We ran MACE-MPA-0 calculations in MACE for 14 crystals that contain silicon. The table gives the resulting maximum zone-centre phonon frequency without LO shift and shear modulus for each of them.

| crystal | structure | max. phonon at Γ, no LO shift (cm⁻¹) | shear modulus (GPa) |
|---|---|---|---|
| TiSi2GeO8 | Pm | 879.81 | 155.39 |
| TiSiO4 | Pmn2_1 | 863.56 | 144.12 |
| Si4SnC5 | R3m | 821.59 | 124.85 |
| TaSi5C6 | Pm | 749.51 | 107.02 |
| HfTaSiC | P4/mmm | 425.87 | 104.94 |
| HfTa3Si4 | Pm | 424.11 | 96.33 |
| CoIrSi2 | Pmc2_1 | 412.29 | 86.06 |
| TiPtSiGe | Pmn2_1 | 298.29 | 49.68 |
| ZnSiCS | P3m1 | 516.13 | 48.92 |
| SiCO4 | Cc | 1193.60 | 48.89 |
| TaNiSi2 | Pmn2_1 | 377.85 | 47.36 |
| SiGe7 | P-43m | 340.52 | 43.22 |
| PtMoSi | half-Heusler | 234.57 | 18.51 |
| Pd3PtSi4 | R3 | 256.73 | 14.31 |

Sorting the table by shear modulus shows that the maximum zone-centre phonon frequency without LO shift mostly increases along with it, in the sense that a higher shear modulus tends to go with a higher maximum zone-centre phonon frequency without LO shift. An exception to this trend shows up with HfTaSiC and SiCO4. Although HfTaSiC has the higher shear modulus of the two (104.94 GPa against 48.89 GPa), its maximum zone-centre phonon frequency without LO shift is lower, at 425.87 cm⁻¹ against 1193.60 cm⁻¹. At the top of the range, the shear modulus of TiSi2GeO8 is highest, at 155.39 GPa. At the bottom sits Pd3PtSi4, with 14.31 GPa. Of all the crystals, 3 contain platinum. Their mean shear modulus is 27.50 GPa, against 91.55 GPa for the remaining ones.